This table holds calculated lattice parameter c, mean nearest-neighbour distance and formation energy for 11 crystals of space group P31m. The method was HSE06, run in VASP 6.6.1. These calculations do not tell whether each crystal can be made. Some of them are only hypothetical.

```
crystal	c (Å)	mean nearest-neighbour distance (Å)	formation energy (eV/atom)
Cd5HgSe6	7.10	2.662	-0.68
In6AsN5	5.90	2.193	0.05
CdHg5Se6	7.13	2.664	-0.37
Al2InSi3C3N3	5.15	1.859	-0.65
Si6Ge5C	6.20	2.184	0.10
Sc6AsN5	5.44	2.132	-1.73
Zn6Te5S	6.98	2.531	-0.64
AlIn2Si3C3N3	5.30	1.875	-0.37
Zn6TeS5	6.41	2.374	-0.86
Al6AsN5	5.19	1.934	-1.23
MgZn3Cd2S6	6.53	2.392	-0.95
```

Crystals with a larger lattice parameter c mostly have a larger mean nearest-neighbour distance as well. Check Si6Ge5C and In6AsN5 for yourself. Si6Ge5C has the larger lattice parameter c (6.20 Å, against 5.90 Å for In6AsN5), yet its mean nearest-neighbour distance (2.184 Å) is smaller than that of In6AsN5 (2.193 Å). For CdHg5Se6, the mean nearest-neighbour distance is 2.664 Å. No other crystal here reaches that. At the other end stands Al2InSi3C3N3, with 1.859 Å.